The table below lists the density, mean nearest-neighbour distance and formation energy of 14 crystals that contain zirconium, calculated with r2SCAN in the unnamed plane-wave code. The calculations do not produce the mean atomic mass, which is determined by the formula of each crystal.

| crystal | density (g/cm³) | mean nearest-neighbour distance (Å) | formation energy (eV/atom) | mean atomic mass (u) |
|---|---|---|---|---|
| ZrAs (P6_3/mmc) | 6.73 | 2.7063 | -1.3452 | 83.07 |
| ZrHfTa2Si2 (Fmm2) | 11.05 | 2.6642 | -0.7028 | 114.63 |
| ZrRuSi (P-62m) | 7.69 | 2.5779 | -0.9994 | 73.46 |
| ZrRu6Si3Ge3 (P-6m2) | 8.56 | 2.4689 | -0.2698 | 76.91 |
| Zr2SiC (Pmmn) | 5.68 | 2.3823 | -0.7616 | 55.64 |
| Zr3CN2 (C2/m) | 7.01 | 2.3002 | -1.6992 | 52.28 |
| ZrHf6C4N3 (R3m) | 12.18 | 2.2759 | -1.4979 | 89.44 |
| BaSrZrPbO6 (Pmmm) | 6.88 | 2.2605 | -2.7239 | 61.94 |
| Zr5Nb2N7 (C2/m) | 7.49 | 2.2317 | -1.7169 | 52.86 |
| Zr3Sn3P5N3 (P-6) | 4.11 | 2.2245 | -0.3935 | 59.05 |
| Sr3Zr2RuO9 (P4/mmm) | 5.62 | 2.1851 | -3.0267 | 46.02 |
| MgZrO3 (R3c) | 4.73 | 2.0401 | -3.3896 | 32.71 |
| Zr3TiN4O2 (Amm2) | 4.04 | 1.9659 | -2.2890 | 40.96 |
| ZrHfTi2O8 (Cm) | 5.14 | 1.9082 | -3.5130 | 41.12 |

On the whole, the mean atomic mass tends to rise with the density. For Zr3CN2 and Zr3Sn3P5N3 the pattern is reversed: Zr3CN2 has the higher density (7.01 g/cm³ vs 4.11 g/cm³) but the lower mean atomic mass (52.28 u vs 59.05 u). Since the atoms of Zr3Sn3P5N3 take up more room (23.866 Å³ per atom against 12.392 Å³ for Zr3CN2), Zr3Sn3P5N3 ends up less dense than Zr3CN2, even with heavier atoms. Zr5Nb2N7 and ZrAs provide a further counter-example. The density is higher for Zr5Nb2N7 than for ZrAs, at 7.49 g/cm³ and 6.73 g/cm³ respectively, whereas the mean atomic mass of Zr5Nb2N7 (52.86 u) is lower than that of ZrAs (83.07 u). Density is the mean atomic mass divided by the volume per atom, so ZrAs can be less dense than Zr5Nb2N7 despite its heavier atoms. Each atom of ZrAs occupies 20.487 Å³, compared with 11.715 Å³ for Zr5Nb2N7.